For 12 crystals of four elements I ran r2SCANh calculations in VASP. The table gives the resulting volume per atom and minimum direct gap. The mean atomic mass is not a calculated result. It follows from the formula.

| crystal | structure | mean atomic mass (u) | volume per atom (Å³) | minimum direct gap (eV) |
|---|---|---|---|---|
| Ca2NbAlO6 | Fm-3m | 29.60 | 11.19 | 4.349 |
| Sr2NbAlO6 | Fm-3m | 39.11 | 11.72 | 4.339 |
| NbAlPb2O6 | Fm-3m | 63.03 | 11.97 | 4.062 |
| Mg2NbAlO6 | Fm-3m | 26.45 | 10.70 | 3.235 |
| Li2CdSnS4 | I-42m | 46.66 | 22.56 | 3.055 |
| Sc2AgAsSe2 | I-4m2 | 71.77 | 27.80 | 2.447 |
| Li2CdSiTe4 | I-42m | 83.10 | 30.38 | 2.195 |
| CdCu2SiTe4 | I-42m | 97.25 | 27.90 | 1.317 |
| Cu2ZnSnS4 | I-4 | 54.93 | 19.80 | 1.253 |
| CdCu2SnS4 | I-42m | 60.81 | 21.17 | 1.015 |
| In2AgAsSe2 | I-4m2 | 95.06 | 28.05 | 0.591 |
| CdAu2SiTe4 | I-42m | 130.60 | 30.51 | 0.402 |

Where the volume per atom is larger, the mean atomic mass is mostly higher as well. Compare Li2CdSnS4 and NbAlPb2O6. The volume per atom of Li2CdSnS4 is larger (22.56 Å³ against 11.97 Å³), but its mean atomic mass, 46.66 u, is lower than that of NbAlPb2O6, 63.03 u. The volume per atom hardly differs between Li2CdSiTe4 (30.38 Å³) and CdAu2SiTe4 (30.51 Å³). The mean atomic mass does: 83.10 u against 130.60 u. Mg2NbAlO6 10.70 Å³, Ca2NbAlO6 11.19 Å³, Sr2NbAlO6 11.72 Å³: one element moves down the periodic table, and the volume per atom goes up at each step.